### Data on crystals of space group I4mm: density, Fermi velocity, c-axis product of resistivity and mean free path and Drude plasma energy

Listed here are 10 crystals of space group I4mm with their density, Fermi velocity, c-axis product of resistivity and mean free path and Drude plasma energy. All values were calculated with r2SCAN in the unnamed plane-wave code.

| crystal | density (g/cm³) | mean Fermi velocity (×10⁵ m/s) | c-axis product of resistivity and mean free path (×10⁻¹⁶ Ω m²) | Drude plasma energy (eV) |
|---|---|---|---|---|
| SnAs | 6.45 | 14.003 | 93.954 | 7.2 |
| TaNbMo | 11.96 | 5.118 | 10.361 | 6.9 |
| SnSb | 6.57 | 13.158 | 88.954 | 6.9 |
| TaWMo | 15.56 | 8.240 | 11.414 | 6.8 |
| TiTaMo | 10.75 | 3.279 | 13.012 | 5.3 |
| TiAlCu | 5.37 | 3.286 | 10.035 | 3.9 |
| TiAlAg | 6.22 | 4.177 | 20.086 | 3.8 |
| HfWSi | 12.96 | 4.481 | 22.466 | 3.6 |
| TiAlIr | 9.95 | 2.596 | 14.081 | 3.4 |
| TiAlRu | 6.63 | 2.795 | 39.002 | 2.3 |

On the whole, the Drude plasma energy follows the Fermi velocity, with a higher Fermi velocity usually accompanied by a higher Drude plasma energy. One case against the tendency: HfWSi, with a higher Fermi velocity than TiTaMo (4.481 ×10⁵ m/s against 3.279 ×10⁵ m/s), has a Drude plasma energy of 3.6 eV, which is lower than the 5.3 eV of TiTaMo. Of all entries, SnAs has the highest Fermi velocity (14.003 ×10⁵ m/s) and TiAlIr the lowest (2.596 ×10⁵ m/s). Averaged over the 5 crystals that contain titanium, the Fermi velocity is 3.227 ×10⁵ m/s, compared with 9.000 ×10⁵ m/s for the rest.